This table collects calculated density and mean nearest-neighbour distance for 8 crystals that contain iron, obtained with MACE-MPA-0 in MACE. The mean atomic mass in the table is not a calculated result but follows directly from the formula.

| crystal | structure | density (g/cm³) | mean atomic mass (u) | mean nearest-neighbour distance (Å) |
|---|---|---|---|---|
| FeCo3 | P-3m1 | 8.54 | 58 | 2.49 |
| Fe2CoRh | Heusler | 8.91 | 68 | 2.55 |
| Sc3Hf3FeTe2 | Amm2 | 8.44 | 109 | 2.78 |
| FeCuSe2 | P3m1 | 5.38 | 69 | 2.39 |
| FeNi2SbO6 | R3 | 6.04 | 39 | 2.00 |
| FeRuBi2O6 | Cm | 8.21 | 67 | 2.05 |
| FeReAs | P-62m | 13.05 | 106 | 2.38 |
| Cr2FeRuN | P4/mmm | 8.62 | 55 | 2.03 |

As a tendency, the mean nearest-neighbour distance increases with the mean atomic mass, so crystals with a higher mean atomic mass mostly show a larger mean nearest-neighbour distance. FeReAs goes against this tendency: its mean atomic mass is higher than that of FeCo3 (106 u against 58 u), yet its mean nearest-neighbour distance is smaller (2.38 Å against 2.49 Å). The largest mean nearest-neighbour distance belongs to Sc3Hf3FeTe2, at 2.78 Å, while FeNi2SbO6 has the smallest, at 2.00 Å.